The table below lists the maximum gap near the Fermi level and maximum atomic spin moment of 6 point defects in crystals that contain magnesium, calculated with TPSS in VASP. Before these calculations, all structures had been relaxed with PBEsol.

```
crystal,crystal structure,defect,max. gap near the Fermi level (eV),max. spin moment of an atom (μB)
MgTiB2O6,R-3,"Ti-on-Mg antisite, cell of 40 atoms",2.71,0.8
Mg3CdO4,Pm,"Cd vacancy, cell of 31 atoms",1.89,0.3
Mg4TeSe3,P-43m,"As-doped, cell of 32 atoms",1.58,0.3
MgTiO3,C2/m,"P-doped, cell of 30 atoms",1.55,0.4
MgCdTe2,P-4m2,"Bi-doped, cell of 32 atoms",1.50,0.3
MgZn2O3,P3m1,"Cu-doped, cell of 36 atoms",0.56,0.6
```

No clear connection between maximum gap near the Fermi level and maximum atomic spin moment appears in these data. Of all entries, the Ti-on-Mg antisite in MgTiB2O6 has the largest maximum gap near the Fermi level (2.71 eV) and Cu-doped MgZn2O3 the smallest (0.56 eV).